Mean nearest-neighbour distance, band gap and effective electron mass calculated for crystals that contain arsenic

Calculations with PBEsol in the unnamed plane-wave code give the mean nearest-neighbour distance, band gap and effective electron mass of the 7 crystals that contain arsenic listed in the table below. The mean atomic mass needs no calculation of this kind, since the formula determines it.

```
crystal            mean nearest-neighbour distance (Å)  band gap (eV)  electron mass (mₑ)  mean atomic mass (u)
Cs4CdAsP (R3m)                                  3.0861            0.7                0.28                107.14
AlGa3SbAs3 (Pmm2)                               2.4751            0.3                0.04                 72.83
ZnSnAsP (Cc)                                    2.4216            0.3                0.03                 72.50
Al4SbAs2P (R3m)                                 2.4514            0.4                0.33                 51.31
Al5InAs3P3 (Pm)                                 2.4089            1.2                0.32                 47.28
Al2AsP (P2_1/m)                                 2.3663            0.3                0.19                 39.96
LiAsO3 (R-3)                                    1.8642            3.8                0.53                 25.97
```

Crystals with a larger effective electron mass tend to have a larger band gap as well, though the rule is not without exceptions. Compare Al4SbAs2P with Cs4CdAsP. The effective electron mass is 0.33 mₑ for Al4SbAs2P and 0.28 mₑ for Cs4CdAsP, so that of Al4SbAs2P is larger. Even so, the band gap of Al4SbAs2P, 0.4 eV, is smaller than that of Cs4CdAsP, 0.7 eV.